### Band gap, density and mean nearest-neighbour distance of crystals that contain bismuth

The table lists the band gap, density and mean nearest-neighbour distance of 10 crystals that contain bismuth, calculated with optB86b-vdW in VASP 6.6.1. The mean atomic mass is not a calculated result. It follows directly from the chemical formula.

<table>
<tr><th>crystal</th><th>band gap (eV)</th><th>density (g/cm³)</th><th>mean nearest-neighbour distance (Å)</th><th>mean atomic mass (u)</th></tr>
<tr><td>ScBiO3 (R3c)</td><td>3.06</td><td>7.35</td><td>2.121</td><td>60.4</td></tr>
<tr><td>Cd2Bi2BrClO4 (Pm)</td><td>2.76</td><td>6.93</td><td>2.286</td><td>82.2</td></tr>
<tr><td>Bi4Te3Se3 (C2)</td><td>0.38</td><td>7.67</td><td>2.874</td><td>145.6</td></tr>
<tr><td>SnBiSbTe4 (R3m)</td><td>0.24</td><td>6.85</td><td>3.097</td><td>137.1</td></tr>
<tr><td>Bi2Te3 (R3m)</td><td>0.22</td><td>7.57</td><td>3.114</td><td>160.2</td></tr>
<tr><td>Bi4TeSe5 (Cm)</td><td>0.21</td><td>7.46</td><td>2.934</td><td>135.8</td></tr>
<tr><td>BaAgBi (P6_3/mmc)</td><td>0.00</td><td>7.72</td><td>3.138</td><td>151.4</td></tr>
<tr><td>BiSb (R3m)</td><td>0.00</td><td>8.22</td><td>3.026</td><td>165.4</td></tr>
<tr><td>SnBi (rock salt)</td><td>0.00</td><td>8.64</td><td>3.158</td><td>163.8</td></tr>
<tr><td>MgCuBi (half-Heusler)</td><td>0.00</td><td>7.59</td><td>2.763</td><td>98.9</td></tr>
</table>

Crystals with a larger band gap tend to have a lower density. Bi4Te3Se3 and Bi4TeSe5 run against this tendency. Although the band gap of Bi4Te3Se3 is larger, 0.38 eV as against 0.21 eV, its density (7.67 g/cm³) is higher than that of Bi4TeSe5 (7.46 g/cm³).